# Computed defect formation energy and outward shift of the neighbours of selected point defects in crystals that contain titanium

The table lists the defect formation energy and outward shift of the neighbours of 19 point defects in crystals that contain titanium, calculated with SevenNet-0+D3(BJ) in SevenNet.

| crystal | crystal structure | defect | defect formation energy (eV) | mean outward shift of neighbours (Å) |
|---|---|---|---|---|
| TiS3 | – | S vacancy (3-fold site), sheet, cell of 31 atoms | 0.644 | −1.007 |
| TiSn2Se2S4 | P3m1 | Se vacancy (next to 3 Ti), cell of 35 atoms | 1.911 | 0.270 |
| TiSnSe4 | P3m1 | Sn vacancy, cell of 23 atoms | 2.356 | −0.221 |
| TiSnS4 | P-3m1 | S-on-Sn antisite, cell of 24 atoms | 2.587 | −0.114 |
| KLaTi2O6 | Amm2 | O vacancy (site 3 of 3), cell of 29 atoms | 4.476 | 0.048 |
| TiSiO4 | Cmmm | O vacancy (next to 1 Si and 2 Ti), cell of 23 atoms | 4.718 | 0.194 |
| HfTiO4 | Cm | O vacancy (next to 3 Ti), cell of 35 atoms | 4.835 | 0.209 |
| Ti3N2O3 | Cmcm | O vacancy (3-fold site), cell of 47 atoms | 5.001 | 0.224 |
| BaSrTi2O6 | P4mm | O vacancy (site 4 of 4), cell of 29 atoms | 5.077 | 0.126 |
| Ba3ZrTi2O9 | Cmm2 | O vacancy (next to 1 Ti), cell of 29 atoms | 5.351 | 0.340 |
| Rb4TiSe4 | P-43m | Ti vacancy, cell of 35 atoms | 5.581 | 0.658 |
| Mg2TiO4 | spinel | Mg-on-Ti antisite, cell of 28 atoms | 6.770 | 0.114 |
| Mg4HfTiO8 | P222_1 | O vacancy (site 1 of 4), cell of 27 atoms | 7.369 | 0.001 |
| PbTiO3 | P4mm | Pb-on-Ti antisite, cell of 30 atoms | 7.665 | 0.144 |
| TiBrN | Pmmn | Ti vacancy, cell of 23 atoms | 8.631 | 0.169 |
| Ba2HfTiO6 | Fm-3m | Ba vacancy, cell of 29 atoms | 8.916 | 0.044 |
| Ba2TiSnO6 | Fm-3m | Ba vacancy, cell of 29 atoms | 8.997 | 0.044 |
| TiGeO4 | I4_1/a | Ge vacancy, cell of 23 atoms | 10.522 | 0.316 |
| La4Ti3O12 | R-3 | La vacancy (6-fold site), cell of 37 atoms | 12.818 | 0.122 |

Values of the defect formation energy range from 0.644 eV for the S vacancy in TiS3 to 12.818 eV for the La vacancy in La4Ti3O12. A clear connection between the defect formation energy and the outward shift of the neighbours is not apparent in these data. A mean defect formation energy of 1.714 eV is obtained for the 3 crystals that contain sulfur, compared with 6.818 eV for the rest.

The defects considered are neutral, and the energies refer to atoms exchanged with the pure elements.